### Films with (110) faces: mean nearest-neighbour distance and surface energy

For 7 films with (110) faces, the mean nearest-neighbour distance and surface energy were calculated with PET-MAD-S 1.6 using UPET 0.3.1, and the results are given below.

```json
[
  {"crystal": "AlN(110)", "crystal structure": "rock salt", "film": "12.9 Å", "mean nearest-neighbour distance (Å)": 1.9639, "surface energy (J/m²)": 3.42},
  {"crystal": "TaRe2(110)", "crystal structure": "I4/mmm", "film": "11.1 Å", "mean nearest-neighbour distance (Å)": 2.6582, "surface energy (J/m²)": 2.84},
  {"crystal": "Ta(110)", "crystal structure": "bcc", "film": "7.0 Å", "mean nearest-neighbour distance (Å)": 2.7843, "surface energy (J/m²)": 2.58},
  {"crystal": "YScN2(110)", "crystal structure": "P4/mmm", "film": "7.0 Å", "mean nearest-neighbour distance (Å)": 2.2690, "surface energy (J/m²)": 1.15},
  {"crystal": "GaAs(110)", "crystal structure": "zinc blende", "film": "6.1 Å", "mean nearest-neighbour distance (Å)": 2.4389, "surface energy (J/m²)": 0.72},
  {"crystal": "Ac(110)", "crystal structure": "fcc", "film": "9.8 Å", "mean nearest-neighbour distance (Å)": 3.8729, "surface energy (J/m²)": 0.66},
  {"crystal": "BaTe(110)", "crystal structure": "rock salt", "film": "7.5 Å", "mean nearest-neighbour distance (Å)": 3.4620, "surface energy (J/m²)": 0.62}
]
```

The surface energy ranges from 0.62 J/m² for BaTe(110) to 3.42 J/m² for AlN(110). For most crystals in the table, a larger mean nearest-neighbour distance is accompanied by a lower surface energy. An exception to this tendency is TaRe2(110): its mean nearest-neighbour distance is larger than that of YScN2(110) (2.6582 Å against 2.2690 Å), yet its surface energy is higher (2.84 J/m² against 1.15 J/m²).